Calculated density of states near the Fermi level and volume per atom of crystals that contain nickel

Here are the calculated density of states near the Fermi level and volume per atom of 9 crystals that contain nickel. Method: r2SCAN, run in VASP 6.6.1.

| crystal | DOS within 0.2 eV of the Fermi level (states/eV per atom) | volume per atom (Å³) |
|---|---|---|
| Ni3Pd2PtRu2 (Pmm2) | 1.519 | 13.04 |
| AlGaNi2Cu2Ru2 (P4mm) | 0.973 | 12.21 |
| NiMo (Pmma) | 0.845 | 12.91 |
| Ni4CuSn5 (P4/m) | 0.499 | 16.54 |
| InNi (CsCl type) | 0.440 | 15.15 |
| Zn3Ni3Au2 (P-4m2) | 0.371 | 13.25 |
| Al5Ni3CuRh (P4mm) | 0.343 | 12.27 |
| NiPdSi2 (P2_1) | 0.270 | 12.72 |
| Al3NiCu2 (P4/mmm) | 0.204 | 12.47 |

Ni3Pd2PtRu2 has the highest density of states near the Fermi level, at 1.519 states/eV per atom. Al3NiCu2 has the lowest density of states near the Fermi level, at 0.204 states/eV per atom. Knowing the density of states near the Fermi level of a crystal here does not tell much about its volume per atom.